This section looks at 8 crystals of space group P3m1 that contain oxygen. For each of them, the lattice parameter a and minimum direct gap were calculated with SCAN, using VASP 6.6.1.

| crystal | a (Å) | minimum direct gap (eV) |
|---|---|---|
| La2LuYO6 | 3.77 | 4.6 |
| LaScO3 | 3.69 | 4.2 |
| LaYO3 | 3.79 | 4.9 |
| YAlO3 | 3.31 | 3.8 |
| ZnCdO2 | 3.38 | 0.3 |
| La2YScO6 | 3.75 | 4.1 |
| La2YAlO6 | 3.71 | 3.4 |
| LaLuO3 | 3.73 | 4.9 |

The lattice parameter a and the minimum direct gap seem to follow each other: in most cases, a crystal with a larger lattice parameter a also has a larger minimum direct gap. An exception is La2LuYO6: its lattice parameter a is larger than that of LaLuO3 (3.77 Å against 3.73 Å), yet its minimum direct gap is smaller (4.6 eV against 4.9 eV). These results do not show whether each crystal can be produced in practice, and some of the structures exist only on paper.